Work function, density of states near the Fermi level and mean nearest-neighbour distance of films with (110) faces

Here we compare 9 films with (110) faces. For each, the table gives the work function, density of states near the Fermi level and mean nearest-neighbour distance. These were calculated with PBE, using Quantum ESPRESSO 7.5.

| crystal | crystal structure | film | work function (eV) | DOS within 0.2 eV of the Fermi level (states/eV per atom) | mean nearest-neighbour distance (Å) |
|---|---|---|---|---|---|
| NiCu(110) | CsCl type | 4.0 Å | 4.9 | 1.56 | 2.449 |
| Ru(110) | fcc | 9.4 Å | 4.3 | 1.41 | 2.590 |
| TiAl(110) | P4/mmm | 17.9 Å | 4.0 | 0.97 | 2.803 |
| WSi2(110) | I4/mmm | 6.9 Å | 4.3 | 0.72 | 2.540 |
| NaLa2Tl3(110) | – | 8 Å, La at the surface | 3.2 | 0.67 | 3.331 |
| Sn(110) | I4/mmm | 20.1 Å | 4.0 | 0.59 | 3.257 |
| AlNi(110) | CsCl type | 14.3 Å | 4.8 | 0.51 | 2.478 |
| ZnCu(110) | CsCl type | 10.5 Å | 4.6 | 0.36 | 2.547 |
| LiAg(110) | CsCl type | 9.0 Å | 3.5 | 0.32 | 2.723 |

The range of the mean nearest-neighbour distance runs from 2.449 Å for NiCu(110) to 3.331 Å for NaLa2Tl3(110). A larger mean nearest-neighbour distance usually means a smaller work function in this table. The link is a tendency, not an exact one. One exception is Sn(110) against LiAg(110). Sn(110) has the larger mean nearest-neighbour distance (3.257 Å against 2.723 Å). Yet its work function is larger: 4.0 eV against 3.5 eV.